### Table of minimum optical phonon frequency, lattice parameter b and mean nearest-neighbour distance: crystals of space group Cmme

The table below lists the minimum optical phonon frequency, lattice parameter b and mean nearest-neighbour distance of 7 crystals of space group Cmme, which I calculated with EAM in LAMMPS 22 Jul 2025.

<table>
<tr><th>crystal</th><th>min. optical phonon at Γ (cm⁻¹)</th><th>b (Å)</th><th>mean nearest-neighbour distance (Å)</th></tr>
<tr><td>TaW</td><td>69.47</td><td>4.564</td><td>2.760</td></tr>
<tr><td>TiW</td><td>63.69</td><td>4.577</td><td>2.744</td></tr>
<tr><td>WMo</td><td>101.61</td><td>4.469</td><td>2.736</td></tr>
<tr><td>AgMo</td><td>29.55</td><td>4.575</td><td>2.730</td></tr>
<tr><td>WMo3</td><td>54.01</td><td>4.463</td><td>2.730</td></tr>
<tr><td>CoCu</td><td>-63.20</td><td>4.158</td><td>2.453</td></tr>
<tr><td>Fe2Ni</td><td>-44.58</td><td>3.911</td><td>2.435</td></tr>
</table>

TiW has the largest lattice parameter b in the table, 4.577 Å, and Fe2Ni has the smallest lattice parameter b, 3.911 Å. As a rule in this table, a larger lattice parameter b goes together with a larger mean nearest-neighbour distance. AgMo and WMo go against this. AgMo has the larger lattice parameter b of the two, 4.575 Å compared with 4.469 Å, but its mean nearest-neighbour distance, 2.730 Å, is smaller than the 2.736 Å of WMo.

For the phonons I wrote imaginary frequencies as negative values. If a structure has even one of these, it is not stable in the form given.